### Exercise: comparing density of states near the Fermi level and substitution energy across point defects in crystals that contain tellurium

Using rVV10 as implemented in the unnamed code, the density of states near the Fermi level and substitution energy were calculated for 19 point defects in crystals that contain tellurium. The results are shown below.

```
crystal      crystal structure                                                               defect  DOS within 0.4 eV of the Fermi level (states/eV per atom)  substitution energy (eV)
MgSiTe3                    R3m                                           Al-doped, cell of 35 atoms                                                       0.54                     -1.13
Pt5Te2Se8                 C2/m                                            S-doped, cell of 30 atoms                                                       0.34                     -0.12
Zr3Te2                  I4/mmm                                            I-doped, cell of 25 atoms                                                       0.75                      0.11
TaMnTe2Se2               P-6m2                                           Pb-doped, cell of 24 atoms                                                       0.65                      1.79
HfTe2                CdI2 type                                           Sb-doped, cell of 27 atoms                                                       0.28                      1.22
Sn2TeSeS2                   Cm                                           As-doped, cell of 24 atoms                                                       0.36                      0.95
Ge2Sb2Te5                P-3m1                                           Ir-doped, cell of 36 atoms                                                       0.35                      1.10
ZrMo3Te8                    Pm                                            P-doped, cell of 24 atoms                                                       0.59                      0.41
Sn3Te4                    R-3m                                           As-doped, cell of 28 atoms                                                       0.53                      0.64
Sc2GeTe2Se2                R3m                                            P-doped, cell of 28 atoms                                                       0.16                      1.41
Hf2Te3Se                  P3m1                                           As-doped, cell of 24 atoms                                                       0.37                      0.76
Ta2MoTe2Se4               P3m1                                           Sb-doped, cell of 36 atoms                                                       0.64                      1.02
HfWTe2S2                  P3m1                                           Bi-doped, cell of 24 atoms                                                       0.57                      1.10
HgSnTeSe                    Pm  Ga-doped, −1.6% biaxial strain in the (100) plane, cell of 32 atoms                                                       0.36                     -0.50
In3Te4                    R-3m                                           Bi-doped, cell of 28 atoms                                                       0.35                      0.34
TiTe2                CdI2 type                                           Bi-doped, cell of 27 atoms                                                       0.55                      2.38
In2Te3                    R-3m                                           Ca-doped, cell of 35 atoms                                                       0.44                     -1.88
VWTe2Se2                 P-6m2                                            I-doped, cell of 24 atoms                                                       0.32                     -0.45
Ta2W2TeS7                 P3m1                                            P-doped, cell of 36 atoms                                                       0.38                      2.08
```

For this set, the substitution energy and the density of states near the Fermi level appear to be unrelated. The defect energies assume that atoms are exchanged with the pure elements, and the defects carry no charge.